The calculations cover 6 films with (311) faces. They were run with r2SCAN in the unnamed plane-wave code. The table collects the resulting minimum direct gap, ionisation energy and electron affinity.

| crystal | crystal structure | film | minimum direct gap (eV) | ionisation energy (eV) | electron affinity (eV) |
|---|---|---|---|---|---|
| SrF2(311) | fluorite | 10.6 Å | 6.2 | 7.2 | 1.06 |
| Li2O(311) | antifluorite | 5.5 Å | 2.7 | 3.8 | 1.16 |
| CaF2(311) | fluorite | 6.5 Å | 7.0 | 8.4 | 1.44 |
| Mg2Si(311) | antifluorite | 11.4 Å | 0.2 | 3.7 | 3.51 |
| Si(311) | diamond | 9.8 Å, H-capped | 1.7 | 5.1 | 3.62 |
| Cu2O(311) | Pn-3m | 5.1 Å | 0.9 | 5.3 | 4.41 |

The largest electron affinity in the table is that of Cu2O(311). The smallest is that of SrF2(311). A larger electron affinity usually means a smaller minimum direct gap in this table. The link is a tendency, not an exact one. An exception appears with CaF2(311) and SrF2(311). Of the two, CaF2(311) has the larger electron affinity: 1.44 eV versus 1.06 eV. Its minimum direct gap, however, is larger: 7.0 eV versus 6.2 eV.